# Calculated elastic constant C12 and longitudinal speed of sound for crystals of space group Fm-3m that contain chlorine

For this table we calculated the elastic constant C12 and longitudinal speed of sound of 15 crystals of space group Fm-3m that contain chlorine, using PBEsol as implemented in VASP 6.6.1.

| crystal | C12 (GPa) | longitudinal speed of sound (km/s) |
|---|---|---|
| Rb2SeCl6 | 10 | 2.8 |
| Cs2GeCl6 | 8 | 2.4 |
| Cs2TeCl6 | 8 | 2.3 |
| Cs2MnCl6 | 9 | 2.5 |
| Rb2ZrCl6 | 9 | 2.7 |
| Cs2ReCl6 | 8 | 2.2 |
| Rb2TiCl6 | 10 | 2.8 |
| Rb2SnCl6 | 10 | 2.6 |
| Tl2PtCl6 | 15 | 2.3 |
| Rb2PbCl6 | 10 | 2.4 |
| Cs2CdPbCl6 | 16 | 3.3 |
| Ba2NaClO6 | 62 | 5.5 |
| K2InAgCl6 | 22 | 3.8 |
| K2WCl6 | 13 | 2.9 |
| Cs2YAgCl6 | 22 | 3.4 |

Of all entries, Cs2ReCl6 has the lowest longitudinal speed of sound and Ba2NaClO6 the highest, at 2.2 km/s and 5.5 km/s respectively. On the whole, elastic constant C12 and longitudinal speed of sound rise together here: a higher elastic constant C12 usually comes with a higher longitudinal speed of sound. The trend does not hold for Tl2PtCl6 and Rb2ZrCl6. Tl2PtCl6 has a higher elastic constant C12 than Rb2ZrCl6 (15 GPa and 9 GPa). Its longitudinal speed of sound of 2.3 km/s is still lower than the 2.7 km/s of Rb2ZrCl6.